This table collects calculated elastic constants C33 for 16 crystals of space group P3m1, obtained with Stillinger-Weber in LAMMPS. Unlike the other columns, the mean atomic mass comes directly from the formula, not from the calculations.

| crystal | C33 (GPa) | mean atomic mass (u) |
|---|---|---|
| Zn5Cd3S8 | 132.7 | 57.5 |
| Zn3TeS2 | 131.2 | 64.6 |
| Zn5HgTeS5 | 101.4 | 67.9 |
| Zn5CdTe3S3 | 111.7 | 76.5 |
| Cd3TeS2 | 103.1 | 88.2 |
| Cd7HgTe2S6 | 105.6 | 89.7 |
| Zn4Hg4TeSe3S4 | 112.5 | 97.3 |
| Cd2HgSe2S | 100.7 | 102.6 |
| Zn2HgTeSe2 | 89.9 | 102.8 |
| Cd5HgTeSe5 | 92.4 | 107.1 |
| Zn2Hg2Te2SeS | 96.9 | 112.3 |
| Hg3SeS2 | 97.9 | 124.1 |
| Hg8Se3S5 | 96.8 | 125.1 |
| Hg6TeSe3S2 | 85.9 | 136.0 |
| Cd3Hg3Te5Se | 73.2 | 138.0 |
| ZnCd2Hg3Te6 | 69.5 | 138.1 |

Of all entries, Zn5Cd3S8 has the highest elastic constant C33, 132.7 GPa, and ZnCd2Hg3Te6 the lowest, 69.5 GPa. Where the mean atomic mass is higher, the elastic constant C33 is usually lower. Compare Zn4Hg4TeSe3S4 and Zn5HgTeS5: the mean atomic mass is 97.3 u for Zn4Hg4TeSe3S4 and 67.9 u for Zn5HgTeS5, yet the elastic constant C33 of Zn4Hg4TeSe3S4, 112.5 GPa, is higher than that of Zn5HgTeS5, 101.4 GPa. For the 12 crystals that contain mercury, the mean elastic constant C33 comes to 93.6 GPa. The remaining crystals average 119.7 GPa.